**Computed maximum atomic spin moment and distance to the site's neighbours for point defects in crystals that contain strontium**

These are calculated values, not measured ones: maximum atomic spin moment and distance to the site's neighbours for 10 point defects in crystals that contain strontium, computed with PBEsol using Quantum ESPRESSO 7.5.

| crystal | crystal structure | defect | max. spin moment of an atom (μB) | mean distance to neighbours (Å) |
|---|---|---|---|---|
| SrTiO3 | cubic perovskite | N-doped, cell of 40 atoms | 0.44 | 1.9528 |
| SrF2 | fluorite | O-doped, cell of 24 atoms | 0.84 | 2.5113 |
| Sr2HfRuO6 | C2/m | 16.7% N | 0.56 | 1.9785 |
| Sr2TiRuO6 | P4/mmm | 16.7% N | 0.06 | 1.8908 |
| BaSr3F8 | R-3m | Na-doped, cell of 36 atoms | 0.11 | 2.5483 |
| BaSrO2 | P-6m2 | N-doped, cell of 36 atoms | 0.70 | 2.6826 |
| SrSi6N8 | Imm2 | C-doped, cell of 30 atoms | 0.34 | 1.7834 |
| Sr2NiWO6 | I4/m | 16.7% N | 0.78 | 1.8433 |
| SrLaAlO4 | I4mm | Hg-doped, cell of 35 atoms | 0.24 | 2.1816 |
| BaSrTi2O6 | I4mm | P-doped, cell of 40 atoms | 0.32 | 2.2939 |

The distance to the site's neighbours does not follow the maximum atomic spin moment in any clear way across these crystals.